The band gap, formation energy, mean nearest-neighbour distance and effective hole mass of crystals of four elements

Calculations with r2SCAN+D3(BJ)-ATM in the unnamed plane-wave code supplied the band gap, formation energy, mean nearest-neighbour distance and effective hole mass for the 6 crystals of four elements listed here.

| crystal | structure | band gap (eV) | formation energy (eV/atom) | mean nearest-neighbour distance (Å) | hole mass (mₑ) |
|---|---|---|---|---|---|
| Ga2Tl2Se3S | P3m1 | 0.46 | -0.432 | 2.555 | 0.2 |
| Al2GaIn2P5 | R3m | 1.54 | -0.509 | 2.391 | 0.3 |
| HfPtSe2S2 | P2/m | 0.77 | -1.035 | 2.483 | 0.6 |
| SrCaZr2O6 | Cmmm | 3.85 | -3.582 | 2.175 | 1.3 |
| YScTa2O8 | P2 | 4.74 | -3.530 | 1.960 | 2.5 |
| AlInCdO4 | R3m | 1.58 | -2.147 | 1.990 | 2.7 |

The effective hole mass ranges from 0.2 mₑ for Ga2Tl2Se3S to 2.7 mₑ for AlInCdO4. Crystals with a larger effective hole mass tend, on the whole, to have a smaller mean nearest-neighbour distance.

One departure from the rule concerns HfPtSe2S2 and Al2GaIn2P5. Although HfPtSe2S2 has the larger effective hole mass (0.6 mₑ, compared with 0.3 mₑ), its mean nearest-neighbour distance of 2.483 Å is larger than the 2.391 Å of Al2GaIn2P5. Those 3 crystals that contain oxygen average 2.2 mₑ in effective hole mass, while the remaining ones average 0.4 mₑ.

Whether all of these crystals can be prepared is not something these calculations can settle, and several of them have so far existed only in theory.